**Calculated electron affinity and minimum direct gap of films with (010) faces that contain oxygen**

This table summarizes calculated values of electron affinity and minimum direct gap for 7 films with (010) faces that contain oxygen. Each value comes from MS2, as implemented in VASP 6.6.1. Structural relaxation had been carried out beforehand with r2SCAN, and these structures were used without change.

```
crystal       crystal structure    film  electron affinity (eV)  minimum direct gap (eV)
NaMoO3F(010)             P2_1/m   3.7 Å                    4.18                     4.02
ZnWO4(010)                 P2/c  11.4 Å                    4.14                     3.30
SiGeO4(010)                Cmmm   6.1 Å                    5.22                     2.98
NaNO2(010)                 Imm2  10.8 Å                    4.16                     2.49
Ca2PbO4(010)               Pbam   4.9 Å                    2.95                     2.08
Zn2SnO4(010)               Pbam  14.6 Å                    4.72                     1.55
TaVO5(010)               P2_1/m   9.3 Å                    5.12                     1.40
```

The electron affinity ranges from 2.95 eV for Ca2PbO4(010) to 5.22 eV for SiGeO4(010). There is no evident connection here between the minimum direct gap and the electron affinity.